## Calculated minimum direct gaps for crystals of space group P3m1

For 13 crystals of space group P3m1, the table gives the minimum direct gaps as calculated with HSE06@PBE. The calculations were run in GPAW 26.7.0. The relaxation of the structures was done separately, with PBE, before these calculations. The mean atomic mass column does not come from the calculations but from the chemical formula.

| crystal | mean atomic mass (u) | minimum direct gap (eV) |
|---|---|---|
| AlB2P3 | 24 | 2.3 |
| YAl3N4 | 28 | 3.9 |
| MgGeO2 | 32 | 2.9 |
| HfSi5C6 | 33 | 2.2 |
| ZnBeS2 | 35 | 4.3 |
| Al2InP3 | 44 | 2.5 |
| Zn8SeS7 | 52 | 2.5 |
| Zn2CdS3 | 57 | 2.4 |
| MgPbS2 | 74 | 2.4 |
| Zn3Te2Se | 88 | 1.3 |
| Cd6Se5S | 92 | 1.3 |
| Mg3Cd3Te5Se | 94 | 1.8 |
| Cd5PbTe5Se | 124 | 1.1 |

Looking down the columns, the crystals with the larger minimum direct gap usually have the lower mean atomic mass. ZnBeS2 and AlB2P3 go against this. The minimum direct gap of ZnBeS2 is larger (4.3 eV against 2.3 eV), but its mean atomic mass is higher than that of AlB2P3 (35 u against 24 u). The minimum direct gap ranges from 1.1 eV for Cd5PbTe5Se to 4.3 eV for ZnBeS2.